Given below are electron affinity, ionisation energy and band gap of 7 films with (110) faces, as calculated with PBEsol using GPAW with local orbitals. The geometries used here come from an earlier relaxation with PBE.

| crystal | crystal structure | film | electron affinity (eV) | ionisation energy (eV) | band gap (eV) |
|---|---|---|---|---|---|
| SiC(110) | zinc blende | 4.6 Å, H-capped | 2.51 | 5.17 | 2.655 |
| ZnTe(110) | zinc blende | 6.6 Å | 3.56 | 5.30 | 1.734 |
| Si(110) | Ia-3 | 9.4 Å, H-capped | 3.89 | 4.43 | 0.538 |
| GaSb(110) | – | 11 Å, Sb at the surface | 4.00 | 4.43 | 0.430 |
| Ga5Sb3As2(110) | – | 11 Å, As at the surface | 4.21 | 4.59 | 0.380 |
| Ga5Bi2Sb3(110) | – | 11 Å, Bi at the surface | 3.71 | 4.03 | 0.318 |
| Ga5Sb3P2(110) | – | 11 Å, P at the surface | 4.57 | 4.72 | 0.153 |

The largest band gap is found for SiC(110) (2.655 eV), the smallest for Ga5Sb3P2(110) (0.153 eV). Where the band gap is larger, the electron affinity is usually smaller. The trend is not followed by GaSb(110) and Ga5Bi2Sb3(110). The band gap of GaSb(110) is larger (0.430 eV, against 0.318 eV for Ga5Bi2Sb3(110)), while the electron affinity of GaSb(110), at 4.00 eV, is larger than the 3.71 eV of Ga5Bi2Sb3(110).